Work function and density of states near the Fermi level across films that contain tellurium

I ran PW91 calculations in SIESTA 5.4.2 for 6 films that contain tellurium, and the table collects their work function and density of states near the Fermi level. The crystal structures were relaxed with PBEsol before these calculations.

| crystal | crystal structure | film | work function (eV) | DOS within 0.2 eV of the Fermi level (states/eV per atom) |
|---|---|---|---|---|
| Nb3Te4(0001) | P6_3/m | 9.0 Å | 4.26 | 0.95 |
| PtTeSe(11-20) | P3m1 | 9.8 Å | 4.68 | 0.28 |
| PtTe(10-11) | R-3m | 10.1 Å | 4.69 | 0.58 |
| MnPdTe2(11-20) | P-3m1 | 4.1 Å | 4.60 | 0.66 |
| GeSb2Te4(10-11) | R-3m | 7.3 Å | 4.55 | 0.51 |
| Fe2TeSe(11-20) | P-6m2 | 5.8 Å | 4.51 | 1.01 |

The highest density of states near the Fermi level in the table belongs to Fe2TeSe(11-20) (1.01 states/eV per atom), the lowest to PtTeSe(11-20) (0.28 states/eV per atom). Crystals with a higher density of states near the Fermi level mostly have a smaller work function, though not in every case. One case against the trend: for PtTe(10-11) the density of states near the Fermi level is 0.58 states/eV per atom and the work function is 4.69 eV, for PtTeSe(11-20) the density of states near the Fermi level is 0.28 states/eV per atom and the work function is 4.68 eV. The higher density of states near the Fermi level here comes with the larger work function.